# Outward shift of the neighbours, gap between filled and empty levels and maximum shift of a host atom for a set of point defects in crystals that contain zinc

The table lists outward shift of the neighbours, gap between filled and empty levels and maximum shift of a host atom for 10 point defects in crystals that contain zinc. All values were calculated with PBEsol in the unnamed plane-wave code.

```json
[
  {"crystal": "ScZn3GaO6", "crystal structure": "R3m", "defect": "Ga-on-Zn antisite (site 3 of 3), cell of 33 atoms", "mean outward shift of neighbours (Å)": -0.088, "gap between filled and empty levels (eV)": 0.000, "max. shift of a host atom (Å)": 0.10},
  {"crystal": "TiZnO3", "crystal structure": "R-3", "defect": "Zn vacancy, cell of 39 atoms", "mean outward shift of neighbours (Å)": 0.116, "gap between filled and empty levels (eV)": 0.000, "max. shift of a host atom (Å)": 0.15},
  {"crystal": "ZnGa2O4", "crystal structure": "spinel", "defect": "Ga vacancy, cell of 27 atoms", "mean outward shift of neighbours (Å)": 0.173, "gap between filled and empty levels (eV)": 0.000, "max. shift of a host atom (Å)": 0.19},
  {"crystal": "ZnSe2O5", "crystal structure": "Pbcn", "defect": "O vacancy (site 2 of 3), cell of 31 atoms", "mean outward shift of neighbours (Å)": -0.116, "gap between filled and empty levels (eV)": 1.646, "max. shift of a host atom (Å)": 0.19},
  {"crystal": "MgZnSi2N4", "crystal structure": "Pc", "defect": "Mg vacancy, cell of 31 atoms", "mean outward shift of neighbours (Å)": 0.141, "gap between filled and empty levels (eV)": 0.000, "max. shift of a host atom (Å)": 0.21},
  {"crystal": "MgZn4O5", "crystal structure": "I-4", "defect": "O vacancy (next to 4 Zn), cell of 39 atoms", "mean outward shift of neighbours (Å)": -0.218, "gap between filled and empty levels (eV)": 1.750, "max. shift of a host atom (Å)": 0.22},
  {"crystal": "Zn3GaInO6", "crystal structure": "R3m", "defect": "O vacancy (site 2 of 6), cell of 32 atoms", "mean outward shift of neighbours (Å)": -0.132, "gap between filled and empty levels (eV)": 0.382, "max. shift of a host atom (Å)": 0.24},
  {"crystal": "MgZn4SeS4", "crystal structure": "R3m", "defect": "S vacancy (site 1 of 4), cell of 29 atoms", "mean outward shift of neighbours (Å)": -0.322, "gap between filled and empty levels (eV)": 1.454, "max. shift of a host atom (Å)": 0.54},
  {"crystal": "MgZn5Te3S3", "crystal structure": "Pm", "defect": "Te vacancy (site 2 of 3), cell of 23 atoms", "mean outward shift of neighbours (Å)": -0.083, "gap between filled and empty levels (eV)": 1.142, "max. shift of a host atom (Å)": 0.81},
  {"crystal": "Zn3Ga2Se6", "crystal structure": "R3", "defect": "Zn vacancy, cell of 43 atoms", "mean outward shift of neighbours (Å)": -0.407, "gap between filled and empty levels (eV)": 0.672, "max. shift of a host atom (Å)": 1.07}
]
```

Where the outward shift of the neighbours is larger, the gap between filled and empty levels is mostly smaller. The O vacancy in ZnSe2O5 and the Zn vacancy in Zn3Ga2Se6 go against this tendency. The O vacancy in ZnSe2O5 has the larger outward shift of the neighbours of the two (-0.116 Å against -0.407 Å). Yet its gap between filled and empty levels is larger: 1.646 eV against 0.672 eV. The Te vacancy in MgZn5Te3S3 and the O vacancy in Zn3GaInO6 also break the trend. The outward shift of the neighbours is larger for the Te vacancy in MgZn5Te3S3: -0.083 Å against -0.132 Å. The gap between filled and empty levels of the Te vacancy in MgZn5Te3S3 is nevertheless larger than that of the O vacancy in Zn3GaInO6, at 1.142 eV against 0.382 eV.